Longitudinal speed of sound and elastic constant C12 of crystals of space group P4/mmm

We calculated the longitudinal speed of sound and elastic constant C12 of 15 crystals of space group P4/mmm with SevenNet-0 in SevenNet. The table gives the values.

```
crystal,longitudinal speed of sound (km/s),C12 (GPa)
MgZrAl2O6,8.776,115.8
KSrTi2O6,7.841,117.2
W3MoO12,7.776,40.4
LuScAl2O6,7.596,127.9
BaSrTiRuO6,6.384,112.5
Sr3HfSn2O9,6.320,75.0
HfTiCO,6.218,234.1
Ba2ScTaO6,6.104,86.5
Ba2Sn3PbO9,5.713,86.2
NbMo3,5.500,226.6
FeNi6Pt,5.152,193.1
TaNbCo2,4.241,158.7
Zr3AlIn2,4.230,85.8
MgZnTe2,3.989,45.9
PdPt,3.913,105.6
```

The values did not reveal any clear link between the elastic constant C12 and the longitudinal speed of sound. We compared the 9 crystals that contain oxygen with the rest: their mean longitudinal speed of sound was 6.970 km/s, compared with 4.504 km/s for the others.